### Point defects in crystals that contain aluminium: calculated outward shift of the neighbours and maximum shift of a host atom

We report the outward shift of the neighbours and maximum shift of a host atom of 8 point defects in crystals that contain aluminium. Each value was calculated with PET-OMAD-S, as implemented in UPET 0.3.1.

```
crystal   crystal structure                                                                        defect  mean outward shift of neighbours (Å)  max. shift of a host atom (Å)
AlIn2N3                Imm2                                           Al-on-In antisite, cell of 30 atoms                                 −0.21                            0.2
Al2InSb3               P3m1                             Al-on-Sb antisite (site 2 of 6), cell of 36 atoms                                 −0.11                            0.2
Al10WMo                P312                                    Al vacancy (site 5 of 5), cell of 35 atoms                                 −0.05                            0.1
Ti2NbAl9               C2/m                                    Al vacancy (site 4 of 4), cell of 23 atoms                                 −0.01                            0.0
AlGaAu                I-4m2  Al-on-Ga antisite, +4.5% biaxial strain in the (001) plane, cell of 24 atoms                                 −0.01                            0.0
Ti3Al5                 Pmmm                             Ti-on-Al antisite (site 2 of 4), cell of 32 atoms                                 −0.01                            0.0
AlCu2Sn               P-6m2                                           Cu-on-Al antisite, cell of 32 atoms                                  0.00                            0.0
HfNbAlC               P-3m1                                    C vacancy (next to 6 Nb), cell of 31 atoms                                  0.03                            0.0
```

Crystals with a larger outward shift of the neighbours tend to have a smaller maximum shift of a host atom. The outward shift of the neighbours spans from −0.21 Å for the Al-on-In antisite in AlIn2N3 to 0.03 Å for the C vacancy in HfNbAlC.